The following table gathers calculated effective electron mass, Young's modulus and Poisson's ratio for 12 crystals that contain aluminium. The calculations were performed in VASP at the PBE level.

```
crystal             electron mass (mₑ)  Young's modulus (GPa)  Poisson's ratio
YAl2InO6 (R3)                    0.369                    200            0.309
NaAlO2 (R-3m)                    0.385                    225            0.218
AlGa2In3N6 (P31m)                0.079                    183            0.286
ScAl2InO6 (P-3m1)                0.435                    242            0.285
GaAlSb2 (Cm)                     0.030                     72            0.249
Al6Cd4SO12 (I-43m)               0.375                     91            0.345
Al2GaInSb4 (Pmm2)                0.025                     66            0.256
AlBN2 (P-4m2)                    0.425                    433            0.220
Al6Sb5P (Cm)                     0.122                     78            0.257
AlInB2N4 (Pm)                    0.315                    192            0.320
ZnAlInSe4 (I-4)                  0.154                     50            0.254
SrTiAl2O6 (P4/mmm)               0.940                    291            0.236
```

The Poisson's ratio ranges from 0.218 for NaAlO2 to 0.345 for Al6Cd4SO12. One looks in vain here for a systematic link between the Poisson's ratio and the Young's modulus.